**Calculated surface energy and mean nearest-neighbour distance for films with (110) faces**

This table lists the surface energy and mean nearest-neighbour distance of 13 films with (110) faces, calculated with PET-MAD-S 1.6 in UPET.

| crystal | crystal structure | film | surface energy (J/m²) | mean nearest-neighbour distance (Å) |
|---|---|---|---|---|
| SiTe2(110) | I-42d | 15.5 Å | 0.440 | 2.48 |
| CdS(110) | zinc blende | 18.6 Å | 0.457 | 2.51 |
| SnPbO2(110) | Imma | 7.9 Å | 0.513 | 2.16 |
| InP(110) | zinc blende | 8.3 Å | 0.712 | 2.53 |
| CdF2(110) | fluorite | 21.0 Å | 0.732 | 2.31 |
| AlAs(110) | zinc blende | 22.3 Å | 0.828 | 2.45 |
| LuAu(110) | CsCl type | 15.0 Å | 1.317 | 2.95 |
| TiTaNb2C4(110) | P4mm | 8.8 Å | 1.583 | 2.13 |
| ZnAgPt2(110) | P4/mmm | 4.0 Å | 1.593 | 2.65 |
| ZrAg(110) | P4/nmm | 7.3 Å | 1.698 | 2.88 |
| Al2O3(110) | C2/m | 5.7 Å | 1.710 | 1.78 |
| AlRu(110) | CsCl type | 4.2 Å | 2.496 | 2.53 |
| MoB(110) | I4_1/amd | 4.4 Å | 2.789 | 2.01 |

Within the present data, the mean nearest-neighbour distance gives little indication of the surface energy. Values of the surface energy lie between 0.440 J/m², for SiTe2(110), and 2.789 J/m², for MoB(110). SnPbO2(110) and TiTaNb2C4(110) have nearly the same mean nearest-neighbour distance (2.16 Å and 2.13 Å) but clearly different values of the surface energy (0.513 J/m² and 1.583 J/m²).